PBE calculations in GPAW 26.7.0 supplied the volume per atom and band gap of the 15 crystals that contain sulfur in the following table. The mean atomic mass is not a calculated result. It follows directly from the chemical formula. Band gaps calculated with PBE are usually smaller than measured ones.

| crystal | structure | volume per atom (Å³) | band gap (eV) | mean atomic mass (u) |
|---|---|---|---|---|
| Mo2S3 | P2_1/m | 16.68 | 0.000 | 58 |
| LiCrSeS | R3m | 17.27 | 0.908 | 42 |
| Ta2NbWS8 | P2/m | 19.43 | 0.000 | 75 |
| NaInSO | Pmm2 | 21.23 | 0.175 | 46 |
| GaIn2S3 | Immm | 21.73 | 0.000 | 66 |
| Na3AsS4 | P-42_1c | 22.70 | 1.493 | 34 |
| CdZnS2 | F-43m | 22.95 | 1.300 | 60 |
| SrCaS2 | P4/mmm | 25.73 | 2.469 | 48 |
| Ag2As2Se3S3 | Cm | 26.37 | 0.000 | 70 |
| Al4TeSeS2 | Pm | 27.09 | 1.535 | 47 |
| Rb2PtS2 | Immm | 27.25 | 1.166 | 86 |
| In4TeSe2S | Cm | 29.59 | 0.368 | 97 |
| Cd6Te2SeS3 | P3m1 | 29.65 | 0.000 | 92 |
| Hg2TeS | R3m | 31.80 | 0.000 | 140 |
| Ba3SrS4 | Pm-3m | 32.19 | 2.239 | 78 |

On the whole, the volume per atom is larger where the mean atomic mass is higher. The tendency fails for Ta2NbWS8 relative to Al4TeSeS2: the mean atomic mass is higher for Ta2NbWS8 (75 u, as against 47 u), whereas the volume per atom is smaller (19.43 Å³, as against 27.09 Å³). Mo2S3 and Na3AsS4 likewise depart from the tendency. With 58 u against 34 u, Mo2S3 has the higher mean atomic mass, but its volume per atom (16.68 Å³) is smaller than that of Na3AsS4 (22.70 Å³). No crystal in the table exceeds Ba3SrS4 in volume per atom (32.19 Å³), and none falls below Mo2S3 (16.68 Å³).